The table below holds 10 crystals that contain lead. Its columns give the formation energy, longitudinal speed of sound and minimum direct gap. The values come from calculations with PBEsol in the unnamed plane-wave code.

| crystal | structure | formation energy (eV/atom) | longitudinal speed of sound (km/s) | minimum direct gap (eV) |
|---|---|---|---|---|
| Ca3PbF8 | Pm-3m | −3.53 | 5.267 | 5.6 |
| MgTi2PbO6 | Pmm2 | −2.60 | 4.154 | 2.9 |
| ZrAl2PbO6 | P4/mmm | −2.58 | 7.182 | 2.6 |
| Ti3SnPb2O9 | P-3m1 | −2.34 | 6.484 | 1.3 |
| Cs2GePbCl6 | Fm-3m | −1.48 | 3.332 | 1.2 |
| SnPb3O6 | R-3 | −1.20 | 4.227 | 1.4 |
| Cs2GePbI6 | Fm-3m | −1.10 | 2.543 | 0.7 |
| MgPb3Te2Se2 | R3m | −0.57 | 3.326 | 0.5 |
| Pb2SeS | R-3m | −0.55 | 3.495 | 0.2 |
| WPbS4 | I4_1/a | −0.39 | 3.102 | 0.9 |

Look at the minimum direct gap and the formation energy side by side. Where the minimum direct gap is larger, the formation energy is mostly lower. One exception is WPbS4 against MgPb3Te2Se2. WPbS4 has the larger minimum direct gap (0.9 eV against 0.5 eV). Yet its formation energy is higher: −0.39 eV/atom against −0.57 eV/atom. The highest formation energy in the table is that of WPbS4. The lowest is that of Ca3PbF8.